## Films with (100) faces: calculated mean nearest-neighbour distance, density of states near the Fermi level and net spin moment per atom

All entries in the table below, the mean nearest-neighbour distance, density of states near the Fermi level and net spin moment per atom of 9 films with (100) faces, are results of calculations with PBE performed in VASP 6.6.1.

| crystal | crystal structure | film | mean nearest-neighbour distance (Å) | DOS within 0.2 eV of the Fermi level (states/eV per atom) | net moment per atom (μB) |
|---|---|---|---|---|---|
| TaVO4(100) | Cmmm | 6.6 Å | 1.89 | 0.29 | 0.310 |
| TiRuO4(100) | Cmmm | 6.5 Å | 1.89 | 0.44 | 0.312 |
| V2SeO3(100) | – | 9 Å, Se at the surface | 1.95 | 0.46 | 0.357 |
| MoO2(100) | P4_2/mnm | 11.7 Å | 1.98 | 0.38 | 0.648 |
| Mn2SiGe(100) | P2_1 | 9.3 Å | 2.37 | 0.65 | 0.847 |
| CoCu(100) | C2/m | 16.5 Å | 2.44 | 0.91 | 0.806 |
| AlCo3Ni2Ir2(100) | – | 10 Å, Al at the surface | 2.47 | 1.33 | 0.757 |
| Ni2Rh3(100) | C2/m | 3.8 Å | 2.52 | 1.95 | 0.673 |
| Na2Fe2SnAs(100) | – | 8 Å, Sn at the surface | 2.58 | 0.88 | 0.597 |

In this set, no crystal exceeds Ni2Rh3(100) in density of states near the Fermi level (1.95 states/eV per atom), and none falls below TaVO4(100) (0.29 states/eV per atom). Crystals with a higher density of states near the Fermi level mostly show a larger mean nearest-neighbour distance too, even if a few do not follow this pattern. One exception is AlCo3Ni2Ir2(100): its density of states near the Fermi level of 1.33 states/eV per atom is higher than that of Na2Fe2SnAs(100) (0.88 states/eV per atom), but its mean nearest-neighbour distance, 2.47 Å, is smaller than the 2.58 Å of Na2Fe2SnAs(100). For the 4 crystals that contain oxygen, the density of states near the Fermi level averages 0.39 states/eV per atom. The other crystals in the table average 1.14 states/eV per atom.